**Calculated distance to the site's neighbours, change in volume per atom and substitution energy of sulfur-doped crystals**

The table below lists the distance to the site's neighbours, change in volume per atom and substitution energy of 16 sulfur-doped crystals. All values were calculated with SevenNet-0+D3(BJ) in SevenNet.

\begin{tabular}{lrrrrr}
\hline
crystal & crystal structure & defect & mean distance to neighbours (Å) & change in volume (\%) & substitution energy (eV) \\
\hline
CsCl & rock salt & S-doped, cell of 32 atoms & 3.35 & 0.92 & 3.03 \\
Sn3N4 & P31c & S-doped, cell of 28 atoms & 2.52 & 1.53 & -0.94 \\
Bi2TeSe & P3m1 & S-doped, cell of 36 atoms & 3.04 & -1.41 & -0.31 \\
Al4GaSb5 & Imm2 & S-doped, cell of 30 atoms & 2.36 & -2.99 & -1.32 \\
RbBr & rock salt & S-doped, cell of 32 atoms & 3.24 & 0.17 & 2.61 \\
HfSn3O8 & C2/m & S-doped, cell of 24 atoms & 2.37 & 3.58 & 4.03 \\
PbO2 & Pbcn & S-doped, cell of 24 atoms & 2.53 & 4.99 & 2.00 \\
Bi3Sb3Te5Se4 & Cm & S-doped, cell of 30 atoms & 3.00 & -0.51 & -0.02 \\
Al6Sb2As3P & Cm & S-doped, cell of 24 atoms & 2.38 & -1.66 & -0.75 \\
In3As2P & Pmm2 & S-doped, cell of 24 atoms & 2.62 & 0.40 & -0.64 \\
ScAlN2 & C2/m & S-doped, cell of 48 atoms & 2.36 & 2.06 & 1.27 \\
SbOF & Pnma & S-doped, cell of 24 atoms & 2.38 & 3.72 & 3.49 \\
YSc5In2N8 & R3m & S-doped, cell of 48 atoms & 2.51 & 2.27 & 0.58 \\
BiTe & P-3m1 & S-doped, cell of 36 atoms & 2.79 & -1.10 & -0.26 \\
Si3Ge3N8 & P-6 & S-doped, cell of 28 atoms & 2.21 & 3.52 & 1.51 \\
Sb4Te5Se & R3m & S-doped, cell of 40 atoms & 2.73 & -0.32 & 0.06 \\
\hline
\end{tabular}

The change in volume per atom spans from -2.99 % for S-doped Al4GaSb5 to 4.99 % for S-doped PbO2. In most pairs of crystals, the one with the higher substitution energy also has the larger change in volume per atom. The substitution energy of S-doped Bi3Sb3Te5Se4 is higher than that of S-doped Sn3N4, -0.02 eV compared with -0.94 eV, and still its change in volume per atom is smaller: -0.51 % for S-doped Bi3Sb3Te5Se4, 1.53 % for S-doped Sn3N4. All defects considered here are neutral. Their energies refer to atoms exchanged with the pure elements.